Band gaps for a set of crystals that contain lithium

This table holds calculated band gaps for 7 crystals that contain lithium. The method is PBEsol+D3, the program PySCF 2.15.1. These calculations use structures previously relaxed with PBEsol. Mean atomic masses are taken from the formulas, not from the calculations.

| crystal | mean atomic mass (u) | band gap (eV) |
|---|---|---|
| LiAlH4 (P-43m) | 6.3 | 3.629 |
| Li2S (antifluorite) | 15.3 | 3.574 |
| Li8SeS3 (Pm-3m) | 19.2 | 3.333 |
| Li4SeS (P4/mmm) | 23.1 | 3.256 |
| Li8Se3S (Pm-3m) | 27.0 | 3.256 |
| Li3Sb (Fm-3m) | 35.6 | 0.627 |
| Li2Te (antifluorite) | 47.2 | 2.707 |

In most cases, the crystals with the larger band gap have the lower mean atomic mass. Against this tendency, Li2Te has a larger band gap than Li3Sb (2.707 eV against 0.627 eV) and yet a higher mean atomic mass (47.2 u against 35.6 u).

The band gap ranges from 0.627 eV for Li3Sb to 3.629 eV for LiAlH4. For the 4 crystals that contain sulfur, the mean band gap is 3.355 eV. For the rest it is 2.321 eV.